# How films that contain arsenic differ in ionisation energy, mean nearest-neighbour distance and band gap

For 7 films that contain arsenic, the ionisation energy, mean nearest-neighbour distance and band gap shown below come from calculations with PBEsol, run in the unnamed plane-wave code.

| crystal | crystal structure | film | ionisation energy (eV) | mean nearest-neighbour distance (Å) | band gap (eV) |
|---|---|---|---|---|---|
| Ga3AlAs4(11-20) | R3m | 6.0 Å | 5.1 | 2.44 | 0.16 |
| LaAs2(001) | P2_1/c | 10.2 Å | 3.5 | 2.66 | 0.20 |
| CoAs2O6(11-20) | P-31m | 9.6 Å | 6.2 | 1.82 | 0.26 |
| Ba2CdAs2(100) | Cmc2_1 | 9.1 Å | 3.5 | 2.85 | 0.54 |
| GaInAs2(11-20) | R3m | 12.5 Å | 4.9 | 2.49 | 0.73 |
| Al7As5P2(110) | – | 14 Å, P at the surface | 5.4 | 2.41 | 0.74 |
| In3AsP2(100) | Imm2 | 8.4 Å | 5.1 | 2.54 | 1.13 |

As a rule, the ionisation energy falls as the mean nearest-neighbour distance rises in this table. Not every pair fits. With a mean nearest-neighbour distance of 2.54 Å, In3AsP2(100) is ahead of GaInAs2(11-20) at 2.49 Å, but its ionisation energy of 5.1 eV is higher than the 4.9 eV of GaInAs2(11-20).